What follows is a table of mean nearest-neighbour distance and density for 10 crystals of space group R3m, computed with PBE in VASP.

```
crystal    mean nearest-neighbour distance (Å)  density (g/cm³)
AlGaBi2                                  2.789            6.390
NaAuBrCl                                 2.659            4.573
Cd5Se2S3                                 2.593            4.907
CdGeSbP                                  2.580            4.956
AlGa3SbP3                                2.415            4.075
In2AsN                                   2.348            5.945
ZrHf2N2                                  2.277           11.154
GaIn4N5                                  2.116            6.524
Ga7AsN6                                  2.006            5.844
Al4GaN5                                  1.909            3.782
```

The largest mean nearest-neighbour distance in the table belongs to AlGaBi2 at 2.789 Å, and the smallest to Al4GaN5 at 1.909 Å. No clear trend links mean nearest-neighbour distance to density in this set. PBE usually gives volumes slightly larger than measured, so the densities come out slightly too low.